Computed minimum direct gaps for a set of crystals that contain aluminium

This table collects the minimum direct gaps of 9 crystals that contain aluminium. The values come from PBE+D3(BJ) calculations carried out in SIESTA 5.4.2. Relaxation of the structures was done separately, with LDA, before the present calculations. The mean atomic mass is not a computed result. It follows from the chemical formula.

<table>
<tr><th>crystal</th><th>minimum direct gap (eV)</th><th>mean atomic mass (u)</th></tr>
<tr><td>AlGaIn2As2P2 (Pmm2)</td><td>1.08</td><td>67.27</td></tr>
<tr><td>Al3In2As3P2 (R3m)</td><td>1.19</td><td>59.73</td></tr>
<tr><td>Al3GaSbAs3 (Cm)</td><td>1.19</td><td>62.15</td></tr>
<tr><td>GaAlAs2 (P-4m2)</td><td>1.43</td><td>61.64</td></tr>
<tr><td>AlB3As2P2 (R3m)</td><td>1.52</td><td>33.90</td></tr>
<tr><td>AlAs (wurtzite)</td><td>1.99</td><td>50.95</td></tr>
<tr><td>AlP (wurtzite)</td><td>2.50</td><td>28.98</td></tr>
<tr><td>Al2GaN3 (P6_3mc)</td><td>3.50</td><td>27.62</td></tr>
<tr><td>AlGaO3 (R3c)</td><td>4.29</td><td>28.94</td></tr>
</table>

The minimum direct gap ranges from 1.08 eV for AlGaIn2As2P2 to 4.29 eV for AlGaO3. A higher mean atomic mass generally goes with a smaller minimum direct gap. An exception is GaAlAs2. With a higher mean atomic mass than Al3In2As3P2 (61.64 u and 59.73 u), it has the larger minimum direct gap (1.43 eV and 1.19 eV).